**Calculated transverse speed of sound, density and elastic constant C33 of crystals that contain vanadium**

For 16 crystals that contain vanadium, the table gives transverse speed of sound, density and elastic constant C33. The values come from PET-OMAD-S calculations run in UPET.

| crystal | structure | transverse speed of sound (km/s) | density (g/cm³) | C33 (GPa) |
|---|---|---|---|---|
| V2O3 | R-3m | 2.9 | 2.8 | 39.63 |
| Rb3VO8 | I-42m | 2.0 | 3.8 | 45.37 |
| Li2NbVO6 | R-3 | 4.8 | 4.3 | 265.72 |
| VPO4 | I4_1/a | 3.9 | 4.7 | 263.34 |
| NbV4Si3 | I4/mcm | 4.2 | 5.9 | 309.31 |
| HfV2SiC4 | P3m1 | 3.4 | 6.2 | 253.77 |
| Zr2VCN2 | P3m1 | 4.6 | 7.0 | 409.46 |
| TaV4Si3 | I4/mcm | 3.8 | 7.2 | 313.33 |
| VMoC2 | R-3m | 4.5 | 7.5 | 472.21 |
| Nb2VCN2 | I4mm | 4.5 | 7.6 | 580.65 |
| TaV5CN5 | P3m1 | 4.3 | 8.1 | 459.55 |
| Nb2V2WC5 | R-3m | 4.1 | 8.9 | 452.96 |
| TaNb2V2N5 | R3m | 3.6 | 9.2 | 410.51 |
| TaVN2 | P-6 | 3.9 | 10.6 | 640.13 |
| Hf2VCN2 | P3m1 | 3.7 | 11.6 | 412.93 |
| V4W3 | I4/mmm | 2.1 | 12.7 | 327.67 |

As a rule, the entries with a higher density are also those with a higher elastic constant C33. V4W3 and VMoC2 go against this: V4W3 has the higher density of the two (12.7 g/cm³ against 7.5 g/cm³), yet its elastic constant C33 is lower, 327.67 GPa against 472.21 GPa.

Likewise, Hf2VCN2 has a higher density than Nb2VCN2, 11.6 g/cm³ compared with 7.6 g/cm³, while its elastic constant C33 is lower, with 412.93 GPa for Hf2VCN2 and 580.65 GPa for Nb2VCN2. The 4 crystals that contain oxygen have a mean elastic constant C33 of 153.51 GPa, the others one of 420.21 GPa.